Effective hole mass and minimum direct gap of crystals that contain silicon

For 11 crystals that contain silicon, effective hole mass and minimum direct gap were calculated with GLLB-SC using GPAW 26.7.0. The results are listed below. Crystal structures were relaxed beforehand with r2SCAN. The mean atomic mass column is derived from the formula and was not calculated.

```
crystal	mean atomic mass (u)	hole mass (mₑ)	minimum direct gap (eV)
Si2Ge3Sn (Imm2)	65.46	0.11	0.8
SiGe2 (I-4m2)	57.78	0.13	0.9
Si8Ge7C (C2)	46.57	0.24	0.8
Si9Sn (I-4)	37.15	0.23	1.6
TaAlSiGeO8 (I-4m2)	36.39	1.62	6.6
Si5Ge (Pmma)	35.51	0.22	1.1
Si5Ge (Imm2)	35.51	0.22	1.5
SnSiO4 (P2_1/c)	35.13	1.42	4.5
Si13Ge (Cm)	31.27	0.23	1.2
ZrSi2GeO8 (C2/m)	29.00	1.85	5.9
ZrSi7C8 (P3m1)	23.99	0.42	1.5
```

Effective hole mass generally follows minimum direct gap: crystals whose minimum direct gap is larger mostly have a larger effective hole mass. Si5Ge (Imm2) and Si8Ge7C run against this tendency. Si5Ge (Imm2) has the larger minimum direct gap, 1.5 eV against 0.8 eV, yet its effective hole mass is smaller: 0.22 mₑ against 0.24 mₑ.

ZrSi2GeO8 has the largest effective hole mass, 1.85 mₑ, and Si2Ge3Sn the smallest, 0.11 mₑ. Mean effective hole mass is 1.63 mₑ for the 3 crystals that contain oxygen and 0.23 mₑ for the rest.